The table below collects the distance to the site's neighbours, maximum gap near the Fermi level and change in volume per atom of 11 point defects in crystals that contain gallium, all of them calculated with r2SCAN in the unnamed plane-wave code.

\begin{tabular}{lrrrrr}
\hline
crystal & crystal structure & defect & mean distance to neighbours (Å) & max. gap near the Fermi level (eV) & change in volume (\%) \\
\hline
GaAgSe2 & I-42d & Cl-doped, cell of 32 atoms & 2.743 & 0.749 & 1.5 \\
AlGa2In2P5 & Cm & Sn-doped, cell of 30 atoms & 2.577 & 1.540 & 0.5 \\
Ga2Te5 & I4/m & 6.25\% Zn & 2.667 & 1.272 & -0.8 \\
AlGa2N3 & Imm2 & 5.56\% Sn & 2.073 & 2.636 & 1.8 \\
GaAgTe2 & I-42d & 6.25\% As & 2.487 & 0.698 & -1.6 \\
AlGa2In3N6 & P3m1 & Cd-doped, cell of 36 atoms & 2.242 & 0.575 & 1.9 \\
GaInAsP & Cm & Zn-doped, cell of 36 atoms & 2.388 & 0.811 & -1.6 \\
GaAlN2 & P3m1 & O-doped, cell of 48 atoms & 1.969 & 2.864 & 0.9 \\
Al2GaIn3Sb6 & P-4m2 & Sn-doped, cell of 24 atoms & 2.883 & 0.302 & 1.3 \\
Ga2AsP & Pmn2\_1 & Te-doped, cell of 32 atoms & 2.681 & 1.317 & 3.3 \\
AlGa3P4 & P-43m & Sn-doped, cell of 32 atoms & 2.524 & 1.716 & 1.3 \\
\hline
\end{tabular}

Ga2Te5 with 6.25% Zn and Te-doped Ga2AsP have nearly the same distance to the site's neighbours, 2.667 Å and 2.681 Å, but their changes in volume per atom differ clearly, at -0.8 % and 3.3 %. If one sets the change in volume per atom against the distance to the site's neighbours, no consistent pattern emerges for these crystals.